This memo covers 10 crystals of three elements. Their effective hole mass, formation energy and volume per atom come from PBE calculations run in SIESTA and are given in the table that follows.

| crystal | hole mass (mₑ) | formation energy (eV/atom) | volume per atom (Å³) |
|---|---|---|---|
| MnCd4Te5 (Imm2) | 0.239 | −0.3352 | 35.437 |
| Mg2SeS (Cm) | 0.708 | −1.3889 | 25.450 |
| Mg6As3P (R-3m) | 0.461 | −0.4423 | 24.031 |
| Sc2CdS4 (I-42d) | 0.839 | −1.6386 | 21.014 |
| GeSnO3 (Cm) | 0.794 | −1.3087 | 14.596 |
| CaZnO2 (P-6m2) | 1.173 | −2.1250 | 14.308 |
| Na4H3F (Pm-3m) | 1.458 | −0.9045 | 13.817 |
| Zn3CdO4 (P-43m) | 0.267 | −1.3257 | 13.513 |
| SiCO4 (Cc) | 3.863 | −1.7401 | 12.071 |
| HfSiO4 (P2_1/c) | 2.171 | −2.8986 | 10.255 |

The largest effective hole mass in the table belongs to SiCO4, and the smallest effective hole mass belongs to MnCd4Te5. Sorting by effective hole mass and by volume per atom gives broadly opposite orders, since crystals with a larger effective hole mass tend to have a smaller volume per atom. When Sc2CdS4 and Zn3CdO4 are compared, the tendency is reversed: Sc2CdS4 has the larger effective hole mass, 0.839 mₑ against 0.267 mₑ, yet its volume per atom is larger, 21.014 Å³ against 13.513 Å³. Averaged over the 3 crystals that contain cadmium, the effective hole mass is 0.448 mₑ, compared with 1.518 mₑ for the remaining crystals.